# Results for crystals of space group Cmm2 that contain selenium, shear modulus and lattice parameter a

The table lists shear modulus and lattice parameter a for 8 crystals of space group Cmm2 that contain selenium, all calculated with PBE in VASP.

```
crystal        shear modulus (GPa)   a (Å)
CdHg3Te2Se2                   12.9  9.1286
Mg2ZnCdTe2Se2                 15.8  8.7898
MgZn2CdTe2Se2                 18.1  8.6137
SrZrAg2Se4                    11.4  9.1788
Zn3CdTe2Se2                   21.1  8.5800
ZnCd3Te2Se2                   15.9  8.8857
Mg3CdTe2Se2                   14.2  8.8947
NbAu3Se2S2                    17.9  8.3691
```

Looking down the lattice parameter a column, the values run from 8.3691 Å for NbAu3Se2S2 to 9.1788 Å for SrZrAg2Se4. Set side by side, lattice parameter a and shear modulus mostly run against each other, a larger lattice parameter a going with a lower shear modulus. Compared with NbAu3Se2S2, MgZn2CdTe2Se2 has a larger lattice parameter a, 8.6137 Å against 8.3691 Å, and nevertheless a higher shear modulus, 18.1 GPa against 17.9 GPa.